Calculated mean nearest-neighbour distance and density of states near the Fermi level for crystals of three elements

The table lists the mean nearest-neighbour distance and density of states near the Fermi level of 7 crystals of three elements. All values were calculated with PBEsol in Quantum ESPRESSO.

| crystal | mean nearest-neighbour distance (Å) | DOS within 0.2 eV of the Fermi level (states/eV per atom) |
|---|---|---|
| In5Sb4P (R3m) | 2.73 | 0.047 |
| Al3AsN2 (I-4m2) | 2.02 | 0.108 |
| TaV2N3 (R32) | 2.09 | 0.112 |
| Ta3AlC4 (Cmmm) | 2.19 | 0.277 |
| AlCu2Ag (P2/m) | 2.63 | 0.295 |
| Li6AlCu (P-6m2) | 2.73 | 0.383 |
| HfTiN2 (C2/m) | 2.14 | 0.391 |

For these crystals, the mean nearest-neighbour distance cannot be told from the density of states near the Fermi level. No clear relation is found.